Here we compare 16 films with (11-20) faces in terms of their band gap, electron affinity and ionisation energy. The values were computed with PBE+D3(BJ), using CP2K. The geometries used here come from an earlier relaxation with PBE.

| crystal | crystal structure | film | band gap (eV) | electron affinity (eV) | ionisation energy (eV) |
|---|---|---|---|---|---|
| Al2AsP(11-20) | R3m | 9.9 Å | 0.9 | 4.7 | 5.6 |
| Al3In2Sb4As(11-20) | R3m | 6.7 Å | 0.3 | 4.6 | 4.9 |
| CuInS2(11-20) | P3m1 | 7.9 Å | 0.4 | 4.6 | 4.9 |
| In2TeC(11-20) | R3m | 8.0 Å | 0.6 | 4.2 | 4.9 |
| HgZnTe2(11-20) | R3m | 11.3 Å | 0.8 | 4.2 | 5.0 |
| GaInAs2(11-20) | P3m1 | 6.3 Å | 0.9 | 4.2 | 5.1 |
| GaInSb2(11-20) | R3m | 9.1 Å | 0.6 | 4.0 | 4.6 |
| Al2Ga2C3(11-20) | R-3m | 8.4 Å | 0.9 | 3.9 | 4.8 |
| Al3As2P(11-20) | P3m1 | 4.0 Å | 2.1 | 3.8 | 5.9 |
| MgZnO2(11-20) | P3m1 | 9.9 Å | 2.1 | 3.7 | 5.7 |
| ZnCdSe2(11-20) | P3m1 | 4.2 Å | 2.4 | 3.6 | 6.1 |
| KBrO3(11-20) | R3m | 9.1 Å | 4.2 | 2.5 | 6.6 |
| BaMgC2O6(11-20) | R-3m | 5.1 Å | 3.9 | 2.4 | 6.3 |
| SnC(11-20) | wurtzite | 7.2 Å, H-capped | 2.8 | 2.0 | 4.8 |
| Cs2O(11-20) | R-3m | 6.4 Å | 0.6 | 1.6 | 2.2 |
| Sr2NF(11-20) | R-3m | 3.8 Å | 0.6 | 1.4 | 2.0 |

On the whole, the band gap is larger in crystals whose ionisation energy is higher, although not in every case. One exception is Al2AsP(11-20): its ionisation energy of 5.6 eV is higher than that of SnC(11-20) (4.8 eV), but its band gap, 0.9 eV, is smaller than the 2.8 eV of SnC(11-20).

The same kind of deviation appears for Al3In2Sb4As(11-20) relative to GaInSb2(11-20). Here Al3In2Sb4As(11-20) has the higher ionisation energy, 4.9 eV against 4.6 eV, and yet a band gap of 0.3 eV, which is smaller than the value of 0.6 eV for GaInSb2(11-20). The 4 crystals that contain oxygen have a mean band gap of 2.7 eV, the others one of 1.1 eV. Of the crystals in the table, KBrO3(11-20) has the largest band gap, at 4.2 eV, and Al3In2Sb4As(11-20) the smallest, at 0.3 eV.